The table gives the effective electron mass and minimum direct gap of 12 crystals that contain zirconium, all of which I computed at the SCAN level using VASP. The geometries come from an earlier relaxation with PBEsol, not from the method used for the properties.

```
crystal     structure  electron mass (mₑ)  minimum direct gap (eV)
ZrSiC2            R3m                0.50                     1.29
La4Zr3O12         R-3                1.88                     4.48
BaSrZr2O6        Amm2                0.54                     4.11
Zr4HfO10       I4/mmm                0.88                     4.01
Ba3ZrTi2O9       Pmm2                0.81                     2.99
ZrHf3S8          Amm2                0.48                     1.06
ZrO2           P2_1/c                1.46                     4.17
Sr2ZrSnO6        Pmm2                0.33                     3.66
ZrHf3O8          Amm2                0.90                     5.02
Sr2ZrPbO6        I4/m                0.39                     2.70
Sr2ZrHfO6        Pmm2                0.60                     4.39
Y2ZrO5           C2/c                2.33                     4.95
```

In terms of effective electron mass, Y2ZrO5 (2.33 mₑ) and Sr2ZrSnO6 (0.33 mₑ) mark the two ends of the set. Crystals with a larger effective electron mass tend to have a larger minimum direct gap as well. An exception: ZrSiC2 has a larger effective electron mass than Sr2ZrSnO6 (0.50 mₑ against 0.33 mₑ), yet its minimum direct gap of 1.29 eV is smaller than the 3.66 eV of Sr2ZrSnO6. The tendency fails as well for La4Zr3O12 against ZrHf3O8: the effective electron mass is larger for La4Zr3O12 (1.88 mₑ vs. 0.90 mₑ), but the minimum direct gap of La4Zr3O12 is smaller (4.48 eV vs. 5.02 eV). The 4 crystals that contain strontium have a mean effective electron mass of 0.47 mₑ, against 1.16 mₑ for the rest.